# Table of band gaps, crystals that contain chlorine

The table lists the band gaps of 11 crystals that contain chlorine, calculated with LAK in VASP 6.6.1. All structures had been relaxed with PBEsol prior to the calculations. Unlike the other columns, the mean atomic mass follows directly from the formula.

```
crystal     structure  band gap (eV)  mean atomic mass (u)
LiScN2Cl2      P2_1/c          0.000                  25.1
Na2CuCl3        P-3m1          2.401                  36.0
Li3WCl6         Fm-3m          0.000                  41.7
NaICl2O2         Cmcm          3.451                  42.1
NiCuCl4          Cmmm          0.000                  44.0
K5ICl4           R-3m          3.977                  46.4
CsInCl4      P4_2/nmc          4.536                  64.9
Cs3GaCl6        Fm-3m          4.686                  68.1
Cs2AgSbCl6     P4/mmm          0.000                  70.8
PbCl2            Pnma          4.566                  92.7
Cs2BrCl          R-3m          4.975                  95.3
```

In most cases, the mean atomic mass is higher where the band gap is larger. NaICl2O2 runs against this: its band gap is larger than that of Cs2AgSbCl6 (3.451 eV against 0.000 eV), yet its mean atomic mass is lower (42.1 u against 70.8 u).